### Table of band gap and effective hole mass for crystals that contain tellurium

The table lists the band gap and effective hole mass of 6 crystals that contain tellurium, all calculated with r2SCAN+D3(BJ) in GPAW.

| crystal | structure | band gap (eV) | hole mass (mₑ) |
|---|---|---|---|
| TeBr | C2/m | 0.96 | 1.61 |
| WMoTeS3 | Pm | 1.00 | 0.90 |
| TeCl | C2/m | 1.03 | 1.76 |
| HgTe | P3_221 | 0.71 | 0.65 |
| W3MoTeSe3S4 | Pm | 0.73 | 0.87 |
| W2Te2SeS | P3m1 | 0.59 | 0.80 |

The band gap ranges from 0.59 eV for W2Te2SeS to 1.03 eV for TeCl. Sorting the table by effective hole mass shows the band gap increasing for the most part. The tendency fails for TeBr relative to WMoTeS3: the effective hole mass is larger for TeBr (1.61 mₑ, as against 0.90 mₑ), whereas the band gap is smaller (0.96 eV, as against 1.00 eV).